Each row is one of 7 films with (110) faces that contain tantalum. The columns hold work function and density of states near the Fermi level. The values come from LDA calculations run in GPAW. Geometries were taken from a PBEsol relaxation done beforehand.

| crystal | crystal structure | film | work function (eV) | DOS within 0.2 eV of the Fermi level (states/eV per atom) |
|---|---|---|---|---|
| Sc3Ta3AlGa3In2(110) | – | 7 Å, In at the surface | 4.36 | 0.91 |
| HfTaC2(110) | P4/mmm | 6.8 Å | 3.66 | 0.28 |
| Ta2In3(110) | – | 13 Å, Ta at the surface | 4.96 | 1.68 |
| Ta(110) | bcc | 4.6 Å | 4.86 | 1.47 |
| TaC(110) | zinc blende | 15.3 Å | 4.39 | 0.37 |
| TaNbMo2(110) | Heusler | 6.8 Å | 4.86 | 1.17 |
| TaAl(110) | – | 12 Å, Al at the surface | 4.38 | 0.55 |

- The work function ranges from 3.66 eV for HfTaC2(110) to 4.96 eV for Ta2In3(110).
- Where the density of states near the Fermi level is higher, the work function is usually larger too.
- Sc3Ta3AlGa3In2(110) and TaC(110) run against this tendency. The density of states near the Fermi level of Sc3Ta3AlGa3In2(110) is higher, at 0.91 states/eV per atom against 0.37 states/eV per atom. Yet its work function is smaller, at 4.36 eV against 4.39 eV.